Ionisation energy, minimum direct gap and electron affinity: values for films with (010) faces

Calculations with PBE in GPAW supplied the ionisation energy, minimum direct gap and electron affinity shown below for 14 films with (010) faces.

| crystal | crystal structure | film | ionisation energy (eV) | minimum direct gap (eV) | electron affinity (eV) |
|---|---|---|---|---|---|
| In3Sb2As(010) | Imm2 | 13.8 Å | 4.59 | 0.2 | 4.342 |
| Sc4InN5(010) | Immm | 4.6 Å | 3.87 | 1.1 | 2.789 |
| GaIn2Sb3(010) | Imm2 | 13.8 Å | 4.45 | 0.3 | 4.191 |
| Al3GaAs3P(010) | Cm | 10.0 Å | 5.20 | 1.2 | 4.318 |
| SiGe(010) | Pmm2 | 21.8 Å, H-capped | 4.46 | 0.9 | 3.691 |
| ZrHfO4(010) | Cmmm | 6.9 Å | 7.42 | 3.7 | 3.756 |
| BiSb3Te5Se(010) | Cm | 8.5 Å | 4.94 | 1.0 | 4.010 |
| Ge2SiN4(010) | P2_1/m | 4.6 Å | 6.03 | 0.5 | 5.566 |
| GaCuTeSe(010) | Cc | 8.3 Å | 5.00 | 1.0 | 3.992 |
| GeSnO4(010) | P2_1/c | 4.7 Å | 8.15 | 2.0 | 6.198 |
| Si3Ge(010) | Cc | 10.1 Å, H-capped | 4.22 | 0.3 | 3.945 |
| Si3GeO8(010) | Immm | 9.1 Å | 7.75 | 2.9 | 4.887 |
| TiO2(010) | Pnma | 5.7 Å | 7.81 | 3.5 | 4.373 |
| Na2Te(010) | Pnma | 4.8 Å | 3.81 | 1.8 | 2.059 |

Of the crystals listed, GeSnO4(010) has the highest ionisation energy, at 8.15 eV, and Na2Te(010) the lowest, at 3.81 eV. A larger electron affinity generally goes with a higher ionisation energy in this table, with some exceptions. The tendency does not hold for In3Sb2As(010) and ZrHfO4(010). With an electron affinity of 4.342 eV, In3Sb2As(010) exceeds ZrHfO4(010) (3.756 eV), while its ionisation energy of 4.59 eV is lower than the 7.42 eV of ZrHfO4(010).